Calculations with PBEsol in VASP give the density of states near the Fermi level and change in volume per atom shown here. The set holds 13 point defects in crystals that contain copper.

| crystal | crystal structure | defect | DOS within 0.4 eV of the Fermi level (states/eV per atom) | change in volume (%) |
|---|---|---|---|---|
| CaCuP | P6_3/mmc | Pb-doped, cell of 24 atoms | 0.286 | 5.678 |
| Cu2Ru3Mo | P-6m2 | 16.7% Au | 0.967 | 2.237 |
| MgAl2Cu | Cmcm | 25% Li | 0.281 | 1.873 |
| Al2Cu | I4/mcm | Pt-doped, cell of 24 atoms | 0.357 | 1.441 |
| NiCu | P4/mmm | Pd-doped, cell of 32 atoms | 1.512 | 1.428 |
| Ti3Al2Cu2 | I4mm | 10% Pt | 0.707 | 0.648 |
| TiAl3Cu | P3m1 | Rh-doped, cell of 30 atoms | 0.583 | 0.480 |
| Al4CoCu2Ir | P4mm | 6.25% Ge | 0.345 | 0.434 |
| Al3Cu | P-3m1 | Ge-doped, cell of 36 atoms | 0.320 | 0.303 |
| Cu3Au3Sn2 | Amm2 | 16.7% Zn | 0.288 | -0.042 |
| Cr4FeCuS8 | F-43m | 12.5% P | 0.542 | -0.441 |
| ZrCuSiAs | P4/nmm | Nb-doped, cell of 32 atoms | 0.242 | -0.793 |
| Ta2Cu3Ag | P3m1 | 25% W | 0.560 | -1.462 |

The largest change in volume per atom belongs to Pb-doped CaCuP (5.678 %). The smallest change in volume per atom belongs to Ta2Cu3Ag with 25% W (-1.462 %). Compare change in volume per atom with density of states near the Fermi level. No clear pattern emerges in this table. By change in volume per atom, Pt-doped Al2Cu and Pd-doped NiCu are almost equal (1.441 % and 1.428 %). By density of states near the Fermi level, they are not: 0.357 states/eV per atom against 1.512 states/eV per atom.